# Crystals of four elements: formation energy, effective hole mass and mean nearest-neighbour distance

The table below gives the formation energy, effective hole mass and mean nearest-neighbour distance of 11 crystals of four elements, calculated with rev-vdW-DF2 in CP2K.

```
crystal               formation energy (eV/atom)  hole mass (mₑ)  mean nearest-neighbour distance (Å)
AuCSN (R3m)                                 0.45            0.56                                1.524
SiGe4PbN8 (C2/m)                            0.08            0.84                                1.964
Ge2Sn2TeSe3 (Pm)                           -0.30            0.25                                2.732
Al2Ga2SbAs3 (P-4m2)                        -0.30            0.10                                2.521
LiCSN (R3m)                                -0.42            1.34                                1.485
Cd2Pb2SeS3 (P3m1)                          -0.57            0.90                                2.694
ScSbTe2Se (Cm)                             -0.73            0.28                                2.854
MgPb2SeS2 (P-3m1)                          -0.87            0.23                                2.877
LiGaSeS (I2_12_12_1)                       -1.02            0.52                                2.381
YAl2InN4 (P-42m)                           -1.05            1.37                                2.009
Sc3Al2InN6 (P31m)                          -1.46            1.31                                1.988
```

Of the crystals in the table, YAl2InN4 has the largest effective hole mass, at 1.37 mₑ, and Al2Ga2SbAs3 has the smallest effective hole mass, at 0.10 mₑ. The effective hole mass and the mean nearest-neighbour distance tend to move in opposite directions: crystals with a larger effective hole mass mostly show a smaller mean nearest-neighbour distance. This does not hold for ScSbTe2Se and Al2Ga2SbAs3. The effective hole mass of ScSbTe2Se is larger, at 0.28 mₑ against 0.10 mₑ, but its mean nearest-neighbour distance is larger, at 2.854 Å against 2.521 Å. The 5 crystals that contain nitrogen have a mean effective hole mass of 1.08 mₑ, the others one of 0.38 mₑ.